# Table: maximum zone-centre phonon frequency without LO shift, minimum optical phonon frequency and volume per atom for crystals of space group R-3m

This table holds the maximum zone-centre phonon frequency without LO shift, minimum optical phonon frequency and volume per atom for 13 crystals of space group R-3m. None of it is measured: the numbers were computed with MACE-MPA-0, using MACE.

```
crystal    max. phonon at Γ, no LO shift (cm⁻¹)  min. optical phonon at Γ (cm⁻¹)  volume per atom (Å³)
Fe3Ni4Pt                                    268                             96.1                 12.08
ThAl2C                                     1013                           -214.3                 18.95
GeSnTe2                                     141                            -33.4                 29.76
MgPbS2                                      259                             62.0                 22.35
Co2Ag3                                      187                             43.3                 15.33
RbIrS2                                      338                            -42.9                 25.46
TaNbC2                                      675                            101.0                 11.32
MnCoPt6                                     183                             18.7                 15.36
LuCuO2                                      624                            105.2                 14.67
K2LiLuCl6                                   343                            -51.2                 27.84
NaSbS2                                      235                             52.9                 23.53
Ta6Co7                                      283                             52.5                 13.77
Mg3Zn2O5                                    565                             88.5                  9.86
```

If you sort by minimum optical phonon frequency, you will see the volume per atom fall as the minimum optical phonon frequency rises for most of the crystals, though not for every one. For GeSnTe2 and ThAl2C the rule breaks down. The minimum optical phonon frequency is -33.4 cm⁻¹ for GeSnTe2 and -214.3 cm⁻¹ for ThAl2C, while the volume per atom is 29.76 Å³ for GeSnTe2 and 18.95 Å³ for ThAl2C, so the volume per atom of GeSnTe2 is larger. MgPbS2 and Co2Ag3 are another exception: MgPbS2 has the higher minimum optical phonon frequency (62.0 cm⁻¹ against 43.3 cm⁻¹), yet its volume per atom is larger (22.35 Å³ against 15.33 Å³). Split the table in two: the 3 crystals that contain sulfur average 23.78 Å³ in volume per atom, and the rest average 16.89 Å³. The minimum optical phonon frequency barely differs between NaSbS2 (52.9 cm⁻¹) and Ta6Co7 (52.5 cm⁻¹). The volume per atom does: 23.53 Å³ against 13.77 Å³.

Read the minus signs in the frequency column as imaginary frequencies. A structure that shows one is not stable in this form, however reasonable it looks otherwise.